### The electron affinity, ionisation energy and band gap of single layers

What follows is a table of 7 single layers together with their electron affinity, ionisation energy and band gap. The values are not measured but calculated, using HSE06@PBE as implemented in GPAW. It should be said that the structures were not relaxed in these calculations but had been relaxed beforehand with r2SCAN+D3(BJ).

| crystal | electron affinity (eV) | ionisation energy (eV) | band gap (eV) |
|---|---|---|---|
| ZrHf2Se2S4 | 4.676 | 6.5 | 1.8 |
| WMo2Se6 | 3.397 | 5.4 | 2.0 |
| GeAs | 3.398 | 5.5 | 2.1 |
| ZrS2 | 4.787 | 7.0 | 2.2 |
| HgI2 | 3.886 | 6.7 | 2.9 |
| IrBr3 | 3.480 | 6.6 | 3.1 |
| CdBr2 | 3.564 | 8.0 | 4.4 |

Of the crystals listed, CdBr2 has the largest band gap, 4.4 eV, and ZrHf2Se2S4 the smallest, at 1.8 eV. A tendency can be seen between the two properties, in that a higher ionisation energy usually comes with a larger band gap. A departure from this tendency is seen for ZrS2 and IrBr3. Of the two, ZrS2 has the higher ionisation energy, 7.0 eV compared with 6.6 eV, whereas its band gap, 2.2 eV, is smaller than the 3.1 eV of IrBr3. With respect to ionisation energy, ZrHf2Se2S4 and IrBr3 are almost alike, at 6.5 eV and 6.6 eV, yet the band gap is 1.8 eV for the one and 3.1 eV for the other.